### Results for crystals that contain indium: Young's modulus and density

We calculated the Young's modulus and density of 9 crystals that contain indium with PBEsol, using the unnamed plane-wave code, and collect the results here.

```
crystal        structure  Young's modulus (GPa)  density (g/cm³)
AlGa2In3As3P3         Cm                  89.68             4.77
In3AsP2            I-4m2                  78.24             5.07
YAl6GaIn4N12          P1                 195.27             5.20
In4TeS3               Pm                  48.43             5.61
ScAlInN3            P3m1                 319.58             5.93
YInO3                R32                 158.48             6.15
Ga5InN6               Cm                 238.93             6.31
GaInCu2O4          P-3m1                 120.17             6.36
TmInAg2          Heusler                  56.28            10.13
```

The density is highest for TmInAg2, with 10.13 g/cm³, and lowest for AlGa2In3As3P3, with 4.77 g/cm³. The Young's modulus and the density do not show any clear connection across these crystals.